For 11 crystals of space group Pmm2 that contain carbon, the density and lattice parameter a given below were calculated with LDA, using GPAW. Unlike the other columns, the mean atomic mass is obtained directly from the formula and not from the calculations.

```
crystal   density (g/cm³)   a (Å)  mean atomic mass (u)
GeSiC2              4.547  2.5448                    31
TaSiC2              8.636  2.5596                    58
Si3GeC4             3.930  2.5682                    26
TiTaCN             10.262  2.7628                    64
TaMoCN             12.333  2.8105                    76
TaWCN              15.821  2.8228                    98
TaNbCN             11.648  2.8293                    75
WMoSiC             10.667  2.9040                    80
Ta2NbVC4           11.180  3.0806                    69
Si7C                2.566  3.5987                    26
SiSnPbC             7.001  3.7729                    92
```

Where the density is higher, the mean atomic mass is mostly higher too. Contrary to this tendency, the mean atomic mass of Ta2NbVC4 (69 u) is lower than that of SiSnPbC (92 u), even though the density of Ta2NbVC4 (11.180 g/cm³) is higher than that of SiSnPbC (7.001 g/cm³). The lower density of SiSnPbC relative to Ta2NbVC4, despite its heavier atoms, follows from its volume per atom: 21.70 Å³ for SiSnPbC compared with 10.28 Å³ for Ta2NbVC4. The density ranges from 2.566 g/cm³ for Si7C to 15.821 g/cm³ for TaWCN.